Calculations with PBE in GPAW 26.7.0 provided the lattice parameter a, minimum optical phonon frequency, Poisson's ratio and elastic constant C11 of 6 crystals of space group R3c, which are presented in the following table.

| crystal | a (Å) | min. optical phonon at Γ (cm⁻¹) | Poisson's ratio | C11 (GPa) |
|---|---|---|---|---|
| GaInS3 | 6.4441 | 62 | 0.381 | 123.2 |
| AlInS3 | 6.3657 | 83 | 0.304 | 143.3 |
| MgTiO3 | 5.1185 | 234 | 0.288 | 299.2 |
| ScAlO3 | 5.1106 | 230 | 0.269 | 364.5 |
| AlInO3 | 5.1994 | 140 | 0.265 | 354.4 |
| MgSiO3 | 4.8913 | 270 | 0.237 | 441.4 |

An inverse relation between lattice parameter a and minimum optical phonon frequency is apparent. Crystals whose lattice parameter a is larger generally have a lower minimum optical phonon frequency, though not in every case. An exception is MgTiO3. Its lattice parameter a (5.1185 Å) is larger than that of ScAlO3 (5.1106 Å), yet its minimum optical phonon frequency, 234 cm⁻¹, is higher than the 230 cm⁻¹ of ScAlO3. The 3 crystals that contain indium have a mean minimum optical phonon frequency of 95 cm⁻¹, compared with 245 cm⁻¹ for the remaining ones.